### Calculated net spin moments per atom for crystals that contain fluorine

8 crystals that contain fluorine. Columns: net spin moments per atom. Values calculated with r2SCAN, run in VASP 6.6.1. Before the runs, all structures had been relaxed with PBE+U. The mean atomic mass column comes from the formula, not from the calculations. Whether every crystal listed here can be synthesized is not settled by calculations of this kind, and some are known only on paper.

| crystal | mean atomic mass (u) | net moment per atom (μB) |
|---|---|---|
| FePtF4 (I4/mcm) | 54.49 | 0.00 |
| RbKCo2F6 (P4/mmm) | 35.64 | 0.00 |
| Na2CoF5 (C2/c) | 24.99 | 0.00 |
| Co5AgF12 (Cmmm) | 35.03 | 0.18 |
| KZrNiF7 (Cmcm) | 32.20 | 0.20 |
| BaMnNiF7 (C2) | 38.39 | 0.20 |
| CaNiAgF6 (P-31c) | 35.63 | 0.33 |
| KCaCoF6 (P1) | 28.01 | 0.44 |

RbKCo2F6 and CaNiAgF6 match closely in mean atomic mass (35.64 u vs 35.63 u) while differing in net spin moment per atom (0.00 μB vs 0.33 μB). The table gives no clear link between mean atomic mass and net spin moment per atom.